Results for crystals that contain oxygen: volume per atom and bulk modulus

The table lists the volume per atom and bulk modulus of 10 crystals that contain oxygen, calculated with PBEsol in the unnamed plane-wave code.

\begin{tabular}{lrrr}
\hline
crystal & structure & volume per atom (Å³) & bulk modulus (GPa) \\
\hline
Sr2Ca2BiSbO & I4mm & 27.4 & 47 \\
Sn9Pb3O16 & C222 & 17.4 & 50 \\
SbO & Pm-3m & 16.4 & 118 \\
Mg2Zn2CdO5 & Imm2 & 12.6 & 126 \\
Sr2LaRuO6 & R-3 & 14.5 & 127 \\
Sc2TiSnO7 & Cm & 13.7 & 128 \\
K2TaBiO6 & P4/mmm & 13.6 & 130 \\
Mg3ZnO4 & Pmmm & 9.4 & 164 \\
GeSn3O8 & C2/m & 11.4 & 197 \\
Ir3WO8 & Immm & 10.7 & 288 \\
\hline
\end{tabular}

Sr2Ca2BiSbO has the largest volume per atom in the table, at 27.4 Å³, and Mg3ZnO4 the smallest, at 9.4 Å³. Ranking the crystals by volume per atom and by bulk modulus gives broadly opposite orders, with a larger volume per atom usually meaning a lower bulk modulus. Sc2TiSnO7 departs from this tendency: its volume per atom is larger than that of Mg2Zn2CdO5 (13.7 Å³ against 12.6 Å³), yet its bulk modulus is higher (128 GPa against 126 GPa).